### Results for crystals that contain copper: density of states near the Fermi level and Fermi velocity

The following table gives calculated values for 13 crystals that contain copper: the density of states near the Fermi level and Fermi velocity, obtained with SCAN in VASP 6.6.1. The crystal structures were relaxed beforehand with r2SCAN. The mean atomic mass is not a result of the calculations. It follows directly from the chemical formula.

```
crystal,structure,mean atomic mass (u),DOS within 0.2 eV of the Fermi level (states/eV per atom),mean Fermi velocity (×10⁵ m/s)
NiCu2Ag,I-4m2,73.4,0.46,5.94
Al3Cu,Cu3Au type,36.1,0.37,12.30
Ta2AlCu,Pmmm,113.1,0.48,4.32
CaCuO2,P4/mmm,33.9,0.17,6.84
Ga2Cu,CdI2 type,67.7,0.25,11.38
AlCu,R-3m,45.3,0.32,9.46
Ti2AlCu,Cmmm,46.6,0.91,3.20
CuTe,zinc blende,95.6,0.72,6.46
HfAlCoCu,Pmm2,82.0,0.62,3.92
NiCu3,Cmmm,62.3,0.49,5.75
CuGeTeSe,P4/mmm,85.7,0.45,6.30
ZnCuIN,R3m,67.5,0.74,3.00
CuSe,zinc blende,71.3,0.79,5.37
```

- There is a general trend in the table. When the Fermi velocity is higher, the density of states near the Fermi level is in most cases lower.
- An exception can be seen in Al3Cu and CaCuO2. With a Fermi velocity of 12.30 ×10⁵ m/s against 6.84 ×10⁵ m/s, Al3Cu has the higher Fermi velocity, and still its density of states near the Fermi level is higher: 0.37 states/eV per atom against 0.17 states/eV per atom for CaCuO2.
- Of the crystals in the table, Ti2AlCu has the highest density of states near the Fermi level (0.91 states/eV per atom) and CaCuO2 has the lowest density of states near the Fermi level (0.17 states/eV per atom).